## Table of band gaps for crystals of space group Cm

We calculate the band gaps of 7 crystals of space group Cm. We use HSE06@PBE and run the calculations in GPAW. The table below shows the results. We take the structures as relaxed with LDA. The mean atomic mass is not a calculated result. It follows from the formula alone.

| crystal | band gap (eV) | mean atomic mass (u) |
|---|---|---|
| AlB5N6 | 6.072 | 13.76 |
| Mg4TeSe3 | 2.945 | 57.72 |
| ZnPb2SeS2 | 1.207 | 103.81 |
| YGaInN3 | 2.887 | 52.58 |
| Cd6TeSe2S3 | 1.220 | 88.02 |
| SiGeN2O | 5.336 | 28.95 |
| MgCd2O3 | 1.817 | 49.52 |

AlB5N6 has the largest band gap in the table, at 6.072 eV. ZnPb2SeS2 has the smallest, at 1.207 eV. The table shows a trend. The band gap is usually smaller in crystals whose mean atomic mass is higher. An exception is Mg4TeSe3 against MgCd2O3: Mg4TeSe3 has the higher mean atomic mass of the two (57.72 u against 49.52 u), yet its band gap of 2.945 eV is larger than that of MgCd2O3 (1.817 eV). Calculations like these leave open whether each crystal can actually be made. A few may exist only on paper.